Band gap, ionisation energy and electron affinity for films that contain cadmium

The table lists the band gap, ionisation energy and electron affinity of 8 films that contain cadmium, calculated with PW91 in GPAW. The geometries used here were relaxed with PBE in a separate step.

```
crystal             crystal structure                    film  band gap (eV)  ionisation energy (eV)  electron affinity (eV)
CdZnS2(10-10)                  P6_3mc                   6.9 Å           1.48                     5.9                   4.441
MnCdSe2(11-20)                    R3m                   8.6 Å           0.47                     4.9                   4.420
ZnCd2SeS2(010)                   Imm2                   8.3 Å           1.49                     5.8                   4.351
Cd2Si2SbAs3(11-20)                  –  8 Å, Sb at the surface           0.24                     4.6                   4.340
ZnCd3Te2Se2(010)                   Cm                  11.1 Å           1.28                     5.5                   4.182
MgZnCd2Te4(010)                    Cm                  11.5 Å           1.57                     5.4                   3.846
CdS(110)                  zinc blende                   4.2 Å           2.25                     6.1                   3.832
CdTe(10-10)                  wurtzite                   4.0 Å           1.87                     5.4                   3.489
```

The electron affinity and the band gap tend to move in opposite directions: where the electron affinity is larger, the band gap is usually smaller. CdZnS2(10-10) and Cd2Si2SbAs3(11-20) break the pattern. CdZnS2(10-10) has the larger electron affinity, 4.441 eV to 4.340 eV, but its band gap is larger, 1.48 eV to 0.24 eV. Close in electron affinity (4.351 eV against 4.340 eV), ZnCd2SeS2(010) and Cd2Si2SbAs3(11-20) still differ clearly in band gap (1.49 eV against 0.24 eV).